Summary of band gaps across crystals that contain silicon

For 17 crystals that contain silicon, the table lists band gaps. These are calculated values, obtained with GLLB-SC in GPAW 26.7.0. I should mention that the crystal structures were relaxed beforehand with PBEsol, not with the method used here. The mean atomic mass follows from the formula alone and needs no calculation of this kind.

```
crystal    structure  mean atomic mass (u)  band gap (eV)
Li2BeSiO4     C222_1                  14.4           9.54
Li2SiO3       Cmc2_1                  15.0           8.97
LiSiNO        Pca2_1                  16.3           8.67
Si3GeO8           P3                  23.7           8.23
SiGeO4        P6_3mc                  27.5           7.16
MgZnSi2N4       P2_1                  25.2           5.81
Hf3Si3N8          R3                  52.3           4.92
Ge2SiN4       P2_1/m                  32.8           4.68
HfSi2N4          R3m                  41.5           4.42
SiC2N4            Pm                  15.4           4.19
ZrSi5N8         R-3m                  24.6           3.51
Si5GeC6         P3m1                  23.8           2.94
TiSiC2          Ima2                  25.0           2.45
SiSnSe4           C2                  77.1           2.03
SrCaSi          Pnma                  51.9           1.22
Si5Ge           Imm2                  35.5           0.98
Si3As4          P31c                  54.8           0.66
```

Li2BeSiO4 has the largest band gap in the table, at 9.54 eV, and Si3As4 the smallest, at 0.66 eV. Broadly, the higher the mean atomic mass, the smaller the band gap, though the rule is not strict. Hf3Si3N8 has a higher mean atomic mass than TiSiC2 (52.3 u against 25.0 u), but its band gap, 4.92 eV, is larger than that of TiSiC2, 2.45 eV. SiGeO4 is another exception: its mean atomic mass is higher than that of SiC2N4 (27.5 u against 15.4 u), yet its band gap is larger (7.16 eV against 4.19 eV). The mean band gap is 8.51 eV for the 5 crystals that contain oxygen and 3.15 eV for all the others. Compare Si3GeO8 and Si5GeC6: nearly equal in mean atomic mass (23.7 u, 23.8 u), yet clearly apart in band gap (8.23 eV, 2.94 eV). Calculations of this kind can't tell us whether all of these crystals can actually be made, and some of them exist only on paper.